This table gives the outward shift of the neighbours and maximum gap near the Fermi level of 9 point defects in crystals that contain selenium. Every value was computed with PBEsol using VASP.

```
crystal     crystal structure                                             defect  mean outward shift of neighbours (Å)  max. gap near the Fermi level (eV)
Cd3Te2Se                 P3m1         Te vacancy (site 4 of 4), cell of 35 atoms                                −0.465                                 0.5
Cd2SeS                   P3m1          S vacancy (site 1 of 2), cell of 31 atoms                                −0.285                                 1.1
GaCd2AgSe4             Pmn2_1                       Ag vacancy, cell of 31 atoms                                −0.181                                 0.7
CdHg2Se3                   C2         Se vacancy (3-fold site), cell of 23 atoms                                −0.137                                 0.9
Mg4TeSeS2                Cmmm                       Se vacancy, cell of 31 atoms                                −0.127                                 0.7
Sb4Te5Se                    –  Te vacancy (site 2 of 3), sheet, cell of 19 atoms                                −0.071                                 0.3
MgSe3N                      –                Mg vacancy, sheet, cell of 29 atoms                                −0.013                                 0.6
Be3CdSe3S                 R3m                 Se-on-S antisite, cell of 32 atoms                                 0.097                                 2.5
HfSeS                       –                Hf vacancy, sheet, cell of 35 atoms                                 0.170                                 0.8
```

In this set, knowing the outward shift of the neighbours of a crystal says little about its maximum gap near the Fermi level. Splitting the table, the 4 crystals that contain sulfur average 1.3 eV in maximum gap near the Fermi level, while the others average 0.6 eV.